The following table gives calculated values of maximum shift of a host atom and outward shift of the neighbours for 10 point defects in crystals that contain hafnium. All values were obtained with SevenNet-l3i5+D3(BJ) in SevenNet.

```json
[
  {"crystal": "HfSiO4", "crystal structure": "Cmmm", "defect": "O vacancy (next to 2 Si), cell of 23 atoms", "max. shift of a host atom (Å)": 0.391, "mean outward shift of neighbours (Å)": 0.27},
  {"crystal": "Hf2TiS6", "crystal structure": "P-3m1", "defect": "Hf-on-Ti antisite, cell of 36 atoms", "max. shift of a host atom (Å)": 0.077, "mean outward shift of neighbours (Å)": 0.08},
  {"crystal": "HfSe2", "crystal structure": "CdI2 type", "defect": "Se vacancy, +1.5% biaxial strain in the (0001) plane, cell of 26 atoms", "max. shift of a host atom (Å)": 0.337, "mean outward shift of neighbours (Å)": 0.33},
  {"crystal": "Hf3Si3N8", "crystal structure": "R3", "defect": "N vacancy (next to 3 Si), cell of 27 atoms", "max. shift of a host atom (Å)": 0.119, "mean outward shift of neighbours (Å)": -0.02},
  {"crystal": "HfSeS", "crystal structure": "P3m1", "defect": "Se vacancy, cell of 26 atoms", "max. shift of a host atom (Å)": 0.275, "mean outward shift of neighbours (Å)": 0.27},
  {"crystal": "ZrHfO4", "crystal structure": "I4_1/a", "defect": "Zr-on-Hf antisite, cell of 24 atoms", "max. shift of a host atom (Å)": 0.033, "mean outward shift of neighbours (Å)": 0.03},
  {"crystal": "HfS2", "crystal structure": "CdI2 type", "defect": "S vacancy, cell of 26 atoms", "max. shift of a host atom (Å)": 0.290, "mean outward shift of neighbours (Å)": 0.29},
  {"crystal": "HfSnS4", "crystal structure": "P-3m1", "defect": "S-on-Sn antisite, cell of 24 atoms", "max. shift of a host atom (Å)": 0.127, "mean outward shift of neighbours (Å)": -0.13},
  {"crystal": "Hf2Se3S", "crystal structure": "P3m1", "defect": "Se-on-S antisite, cell of 24 atoms", "max. shift of a host atom (Å)": 0.050, "mean outward shift of neighbours (Å)": 0.04},
  {"crystal": "ZrHfTi2O8", "crystal structure": "Cm", "defect": "O vacancy (site 2 of 8), cell of 35 atoms", "max. shift of a host atom (Å)": 0.290, "mean outward shift of neighbours (Å)": 0.06}
]
```

The outward shift of the neighbours is largest for the Se vacancy in HfSe2, at 0.33 Å, and smallest for the S-on-Sn antisite in HfSnS4, at −0.13 Å. A larger maximum shift of a host atom is, for the most part, accompanied by a larger outward shift of the neighbours. The S-on-Sn antisite in HfSnS4 departs from this trend. Its maximum shift of a host atom is larger than that of the Se-on-S antisite in Hf2Se3S (0.127 Å against 0.050 Å), yet its outward shift of the neighbours is smaller (−0.13 Å against 0.04 Å).